We run PBEsol calculations in VASP on 12 films that contain silicon and collect their mean nearest-neighbour distance and work function in the table below.

| crystal | crystal structure | film | mean nearest-neighbour distance (Å) | work function (eV) |
|---|---|---|---|---|
| BaSi2(11-20) | P6/mmm | 4.1 Å | 2.6815 | 3.33 |
| Zn2GaNi4Si(110) | – | 8 Å, Si at the surface | 2.4128 | 4.87 |
| CoNiSi4(101) | P4/mmm | 6.2 Å | 2.2753 | 5.06 |
| Pt2SiGe(100) | Pmn2_1 | 3.6 Å | 2.4329 | 4.89 |
| NiPdSi2(110) | P4mm | 6.8 Å | 2.3547 | 4.86 |
| BaIn2SiGe(100) | I4mm | 6.9 Å | 2.8687 | 3.75 |
| NiSi(001) | P2_13 | 6.7 Å | 2.2998 | 4.68 |
| NiPtSiGe(110) | – | 7 Å, Ge at the surface | 2.3662 | 5.01 |
| CoSi(001) | – | 9 Å, Co at the surface | 2.2871 | 4.62 |
| Pt2Si3(0001) | P6_3/mmc | 6.0 Å | 2.4010 | 4.22 |
| Si3GeC2(010) | Cc | 5.0 Å | 1.9394 | 5.10 |
| Zr2TiWSi4(100) | – | 7 Å, W at the surface | 2.4849 | 4.10 |

When the mean nearest-neighbour distance goes up, the work function mostly goes down. Pt2SiGe(100) breaks this: its mean nearest-neighbour distance is 2.4329 Å against 2.2871 Å for CoSi(001), so it has the larger mean nearest-neighbour distance, yet its work function of 4.89 eV is larger than the 4.62 eV of CoSi(001). BaIn2SiGe(100) has the largest mean nearest-neighbour distance in the table, 2.8687 Å, and Si3GeC2(010) has the smallest, 1.9394 Å.